Effective electron mass, ionisation energy and in-plane Young's modulus across a set of single layers

In the following table, 9 single layers are compared by their effective electron mass, ionisation energy and in-plane Young's modulus. These values come from calculations with optB88-vdW in CP2K.

```
crystal  electron mass (mₑ)  ionisation energy (eV)  in-plane Young's modulus (N/m)
PbSe                   0.13                     4.6                            19.6
GaTe                   0.30                     5.4                            54.1
Sb2S3                  0.16                     6.4                            70.3
PbI2                   0.29                     6.7                            14.2
PtO2                   1.45                     7.4                           131.5
PbBr2                  0.37                     7.5                            14.2
PbCl2                  0.45                     7.7                            15.7
HfO2                   1.61                     8.3                           163.9
SnO2                   0.33                     8.9                           109.6
```

Of the crystals in the table, SnO2 has the highest ionisation energy, at 8.9 eV, and PbSe has the lowest ionisation energy, at 4.6 eV. The effective electron mass and the ionisation energy seem to follow each other: in most cases, a crystal with a larger effective electron mass also has a higher ionisation energy. PtO2 departs from this tendency: its effective electron mass is larger than that of SnO2 (1.45 mₑ against 0.33 mₑ), yet its ionisation energy is lower (7.4 eV against 8.9 eV).